Using the unnamed code with HSE12s, we obtained the densities of states near the Fermi level of 8 crystals that contain nitrogen, listed in the table below. Before these calculations, all structures were relaxed with a different method, r2SCAN. The mean atomic mass is not a result of the calculations. It follows directly from the formula.

| crystal | structure | DOS within 0.2 eV of the Fermi level (states/eV per atom) | mean atomic mass (u) |
|---|---|---|---|
| TaMoN | P4/nmm | 0.224 | 96.97 |
| Hf3C2N | P-3m1 | 0.127 | 95.58 |
| TaNbN2 | Pmm2 | 0.024 | 75.47 |
| HfNbN2 | Pmm2 | 0.460 | 74.85 |
| Zr3CN2 | Immm | 0.235 | 52.28 |
| Zr3C2N | P-3m1 | 0.142 | 51.95 |
| NbVN2 | Pmm2 | 0.057 | 42.97 |
| Ti3C2N | P-3m1 | 0.166 | 30.27 |

HfNbN2 reaches the highest density of states near the Fermi level in the table (0.460 states/eV per atom), while TaNbN2 has the lowest (0.024 states/eV per atom). We find no clear link between the density of states near the Fermi level and the mean atomic mass for this set of crystals.